Band gap and formation energy for crystals that contain magnesium

We calculated the band gap and formation energy of 11 crystals that contain magnesium at the LDA level with GPAW. The values are listed in the table below.

```
crystal             band gap (eV)  formation energy (eV/atom)
MgZrO3 (Amm2)                 2.0                      -3.109
MgZnGaAgS4 (I-4)              1.8                      -0.896
MgSnO3 (P4mm)                 1.5                      -2.054
NaMgP (P6_3mc)                0.9                      -0.474
Ba2Mg4Bi3As (Cm)              0.6                      -0.734
YMgGa (P-62m)                 0.0                      -0.545
Mg2Cu3Ag (R-3m)               0.0                      -0.121
MgZnSe2 (P-6m2)               0.0                      -0.813
MgScAg2 (Heusler)             0.0                      -0.335
MgTl (CsCl type)              0.0                      -0.118
MgAg4Pt4Pb3 (Pmm2)            0.0                      -0.061
```

The band gap and the formation energy are inversely correlated in this set: a larger band gap is mostly accompanied by a lower formation energy. NaMgP and MgZnSe2 provide a counterexample. The band gap of NaMgP is larger (0.9 eV against 0.0 eV), but the formation energy of NaMgP is higher (-0.474 eV/atom against -0.813 eV/atom). The values of formation energy span the interval between -3.109 eV/atom, for MgZrO3, and -0.061 eV/atom, for MgAg4Pt4Pb3. The band gaps reported here, obtained with LDA, are likely to be somewhat smaller than the measured values.